**On the mean nearest-neighbour distance, ionisation energy, surface energy and band gap of films that contain indium**

The table below collects the mean nearest-neighbour distance, ionisation energy, surface energy and band gap of 6 films that contain indium, all of which were calculated with PBE in CP2K.

```
crystal,crystal structure,film,mean nearest-neighbour distance (Å),ionisation energy (eV),surface energy (J/m²),band gap (eV)
In2O3(0001),R-3c,7.3 Å,2.101,6.7,0.990,1.4
AgInTe2(110),I-42d,7.0 Å,2.793,5.3,0.226,1.2
AlInCdO4(11-20),R3m,8.4 Å,1.989,5.8,0.775,1.1
InSb(110),zinc blende,9.3 Å,2.868,4.6,0.344,0.7
AlInTeC(11-20),R3m,7.2 Å,2.201,4.8,0.217,0.7
GaInSbAs(100),Pmm2,10.9 Å,2.624,4.5,0.340,0.4
```

- Looking across the table, the ionisation energy is mostly higher where the band gap is larger, even if this does not hold for every pair of crystals.
- An exception can be seen in AgInTe2(110) compared with AlInCdO4(11-20), since AgInTe2(110) has a larger band gap (1.2 eV as opposed to 1.1 eV) but a lower ionisation energy (5.3 eV as opposed to 5.8 eV).
- The largest band gap in the table is found for In2O3(0001), namely 1.4 eV, and the smallest for GaInSbAs(100), namely 0.4 eV.